The table below lists the band gap and refractive index at 193 nm of 15 crystals that contain aluminium, calculated at the PBEsol level with VASP 6.6.1.

```json
[
  {"crystal": "Lu3AlN", "structure": "Pm-3m", "band gap (eV)": 0.00, "refractive index at 193 nm": 1.43},
  {"crystal": "Ta3NbAl12", "structure": "Im-3m", "band gap (eV)": 0.00, "refractive index at 193 nm": 1.35},
  {"crystal": "TiAlRu6", "structure": "Pmm2", "band gap (eV)": 0.00, "refractive index at 193 nm": 0.81},
  {"crystal": "Ti3NbAl12", "structure": "Im-3m", "band gap (eV)": 0.00, "refractive index at 193 nm": 0.92},
  {"crystal": "AlGa4In3As8", "structure": "Pm", "band gap (eV)": 0.00, "refractive index at 193 nm": 1.04},
  {"crystal": "AlAg2BS4", "structure": "I-4", "band gap (eV)": 2.02, "refractive index at 193 nm": 2.37},
  {"crystal": "TiAlNi6", "structure": "Pmm2", "band gap (eV)": 0.00, "refractive index at 193 nm": 1.34},
  {"crystal": "AlAgO2", "structure": "R3m", "band gap (eV)": 0.00, "refractive index at 193 nm": 1.75},
  {"crystal": "LaLuAl2O6", "structure": "P-3m1", "band gap (eV)": 3.23, "refractive index at 193 nm": 2.55},
  {"crystal": "AlGa4In3Sb8", "structure": "Pm", "band gap (eV)": 0.00, "refractive index at 193 nm": 0.83},
  {"crystal": "LiAlO2", "structure": "R3m", "band gap (eV)": 2.00, "refractive index at 193 nm": 2.19},
  {"crystal": "AlCuO2", "structure": "R3m", "band gap (eV)": 0.00, "refractive index at 193 nm": 1.85},
  {"crystal": "TiAlCu6", "structure": "Pmm2", "band gap (eV)": 0.00, "refractive index at 193 nm": 1.17},
  {"crystal": "Sr2TaAlO6", "structure": "Fm-3m", "band gap (eV)": 3.59, "refractive index at 193 nm": 1.99},
  {"crystal": "NaAlAgBS4", "structure": "I-4", "band gap (eV)": 2.25, "refractive index at 193 nm": 2.42}
]
```

The refractive index at 193 nm and the band gap tend to increase together, so that crystals whose refractive index at 193 nm is higher mostly show a larger band gap. This trend does not hold for every pair, however. Of AlAg2BS4 and Sr2TaAlO6, AlAg2BS4 has the higher refractive index at 193 nm (2.37 against 1.99), yet its band gap (2.02 eV) is smaller than that of Sr2TaAlO6 (3.59 eV).

Band gaps calculated with PBEsol are usually smaller than measured ones. Some of these crystals exist only on paper, and calculations of this kind cannot show whether all of them can be made.